Data on crystals of three elements: elastic constant C11, Poisson's ratio and volume per atom

This table collects calculated elastic constant C11, Poisson's ratio and volume per atom for 7 crystals of three elements, obtained with optB88-vdW as implemented in CP2K.

```
crystal          structure  C11 (GPa)  Poisson's ratio  volume per atom (Å³)
HfVN2                P-6m2        482            0.274                 10.19
NbMoN2               P-6m2        566            0.263                 10.72
PbTiO3    cubic perovskite        288            0.271                 12.52
Al2SbAs                R3m        107            0.241                 26.83
Sc2Te2Se              R-3m         86            0.242                 28.07
KZnBi               P4/nmm         36            0.306                 31.76
HgPbTe2               R-3m         55            0.366                 33.09
```

- Among these crystals, the largest volume per atom belongs to HgPbTe2, at 33.09 Å³, and the smallest to HfVN2, at 10.19 Å³.
- In general, a higher elastic constant C11 goes with a smaller volume per atom in this table, though not in every case.
- One case against the tendency: NbMoN2, with a higher elastic constant C11 than HfVN2 (566 GPa against 482 GPa), has a volume per atom of 10.72 Å³, which is larger than the 10.19 Å³ of HfVN2.